### Mean nearest-neighbour distance, shear modulus and maximum zone-centre phonon frequency without LO shift of crystals of space group P2/c

Calculations with PET-OMAD-S in UPET 0.3.1 give the mean nearest-neighbour distance, shear modulus and maximum zone-centre phonon frequency without LO shift of 9 crystals of space group P2/c, collected in the table below.

| crystal | mean nearest-neighbour distance (Å) | shear modulus (GPa) | max. phonon at Γ, no LO shift (cm⁻¹) |
|---|---|---|---|
| MgWS4 | 2.32 | 19 | 439.50 |
| YTaSe4 | 2.56 | 23 | 265.76 |
| NbGaO4 | 1.92 | 74 | 794.80 |
| ScTaO4 | 1.95 | 71 | 808.13 |
| YTaS4 | 2.43 | 30 | 427.60 |
| ScNbO4 | 1.94 | 61 | 794.30 |
| YTaO4 | 1.97 | 71 | 798.80 |
| MgWSe4 | 2.45 | 18 | 264.36 |
| NbAlO4 | 1.89 | 82 | 820.27 |

Looking at shear modulus alone, NbAlO4 leads with 82 GPa, and MgWSe4 trails with 18 GPa. Where the shear modulus is higher, the maximum zone-centre phonon frequency without LO shift is mostly higher too. The tendency has exceptions, among them NbGaO4 and ScTaO4. Although the shear modulus of NbGaO4 is higher, at 74 GPa against 71 GPa, its maximum zone-centre phonon frequency without LO shift is lower: 794.80 cm⁻¹ against 808.13 cm⁻¹. In the series YTaO4 71 GPa, YTaS4 30 GPa, YTaSe4 23 GPa, only one element changes, moving down its group, and the shear modulus drops every time.